### Results for crystals that contain gallium: volume per atom and formation energy

Below are the volume per atom and formation energy of 8 crystals that contain gallium. They were calculated, not measured. The method was MACE-MPA-0, and the program was MACE 0.3.16.

```
crystal            volume per atom (Å³)  formation energy (eV/atom)
GaFe5 (Cmmm)                       12.2                     -0.0583
Ga2In3As3N2 (Cm)                   21.0                     -0.0940
GaIr3Ge2 (P6/mmm)                  17.1                     -0.2000
MnGa4 (Im-3m)                      17.9                     -0.2064
Ga4TeSeS2 (Amm2)                   24.6                     -0.3995
Al2Ga4SbAs4P (C2)                  24.0                     -0.3654
Al4GaP5 (Cm)                       20.7                     -0.5909
GaCdS2Cl (P2/m)                    24.3                     -0.5923
```

The volume per atom and the formation energy tend to move in opposite directions. This holds for most entries. Ga2In3As3N2 and MnGa4 go against this tendency. Ga2In3As3N2 has the larger volume per atom, 21.0 Å³ against 17.9 Å³. Yet its formation energy is higher, -0.0940 eV/atom against -0.2064 eV/atom. A further counterexample is Al2Ga4SbAs4P compared with Al4GaP5. The volume per atom of Al2Ga4SbAs4P is 24.0 Å³. The volume per atom of Al4GaP5 is 20.7 Å³. Even so, the formation energy of Al2Ga4SbAs4P is higher: -0.3654 eV/atom for Al2Ga4SbAs4P against -0.5909 eV/atom for Al4GaP5. GaFe5 has the highest formation energy of the table, -0.0583 eV/atom. GaCdS2Cl has the lowest, -0.5923 eV/atom. A similar volume per atom does not imply a similar formation energy. Ga2In3As3N2 has 21.0 Å³ and Al4GaP5 has 20.7 Å³. The formation energies are -0.0940 eV/atom and -0.5909 eV/atom.